Computed defect formation energy and maximum gap near the Fermi level for point defects in crystals that contain phosphorus

We consider 12 point defects in crystals that contain phosphorus. Their defect formation energy and maximum gap near the Fermi level were calculated at the PBE+D3(BJ) level with GPAW and are listed in the table.

| crystal | crystal structure | defect | defect formation energy (eV) | max. gap near the Fermi level (eV) |
|---|---|---|---|---|
| Li2Mo6P3Cl3 | Pm | Cl-on-Mo antisite (site 2 of 6), cell of 28 atoms | 1.4 | 0.202 |
| Al2AsP | P-4m2 | Al-on-P antisite, cell of 32 atoms | 4.2 | 0.233 |
| AlGa2AsP2 | P3m1 | As vacancy, cell of 23 atoms | 3.0 | 0.247 |
| TiPBr | P3m1 | Ti vacancy, cell of 26 atoms | 3.8 | 0.281 |
| WMoP2Cl2 | P3m1 | Mo-on-W antisite, +2.25% biaxial strain in the (0001) plane, cell of 24 atoms | -0.4 | 0.366 |
| AlBPN | P-6m2 | B-on-P antisite, +1.5% biaxial strain in the (0001) plane, cell of 48 atoms | 2.3 | 0.419 |
| ZrPCl | P3m1 | Zr interstitial, +0.8% biaxial strain in the (0001) plane, cell of 28 atoms | -0.7 | 0.492 |
| ZnCdP2S6 | C2 | P vacancy, cell of 29 atoms | 2.7 | 0.548 |
| AlPSe2S2 | P-4 | P interstitial, cell of 25 atoms | 1.2 | 1.064 |
| Pd3P2S8 | P-3m1 | S-on-Pd antisite, cell of 26 atoms | 1.6 | 1.386 |
| AlPS4 | P222 | P vacancy (site 1 of 2), cell of 23 atoms | 4.0 | 1.757 |
| Al2AsPO8 | P222 | O interstitial, cell of 25 atoms | 0.9 | 3.304 |

The values of the maximum gap near the Fermi level span a range between the Cl-on-Mo antisite in Li2Mo6P3Cl3, at 0.202 eV, and the O interstitial in Al2AsPO8, at 3.304 eV. The maximum gap near the Fermi level does not follow the defect formation energy in any evident way here.

All defects considered here are neutral. Their energies refer to atoms exchanged with the pure elements.